This table gives calculated values of the mean nearest-neighbour distance and effective hole mass for 9 crystals that contain lead, obtained with LDA in SIESTA. The mean atomic mass follows from the formula of each crystal and therefore does not depend on the calculations.

| crystal | structure | mean nearest-neighbour distance (Å) | mean atomic mass (u) | hole mass (mₑ) |
|---|---|---|---|---|
| CdPbSe2 | P6_3mc | 2.6797 | 119.39 | 1.1 |
| Li2Nb2PbO7 | I4/mmm | 2.0219 | 43.24 | 1.0 |
| MgPbSeS | P3m1 | 2.5701 | 85.63 | 0.6 |
| PbS | Cmcm | 2.7158 | 119.63 | 0.2 |
| CdPbSe2 | R3m | 2.6997 | 119.39 | 0.5 |
| Ba3Ta2PbO9 | P-3m1 | 2.1556 | 75.01 | 0.6 |
| PbTe | rock salt | 3.2036 | 167.40 | 0.1 |
| CdPbTe2 | R3m | 2.8477 | 143.70 | 0.4 |
| Zn2Hg3Pb3Se8 | Cmm2 | 2.5833 | 124.12 | 0.6 |

Sorted by effective hole mass, the crystals fall roughly into the reverse order by mean nearest-neighbour distance. A larger effective hole mass usually comes with a smaller mean nearest-neighbour distance. CdPbSe2 (P6_3mc) and Ba3Ta2PbO9 run against this tendency. Although the effective hole mass of CdPbSe2 (P6_3mc) is larger, 1.1 mₑ as against 0.6 mₑ, its mean nearest-neighbour distance (2.6797 Å) is larger than that of Ba3Ta2PbO9 (2.1556 Å). The effective hole mass ranges from 0.1 mₑ for PbTe to 1.1 mₑ for CdPbSe2 (P6_3mc). A calculated result does not establish that a crystal can be made, and some of the crystals considered here exist only on paper.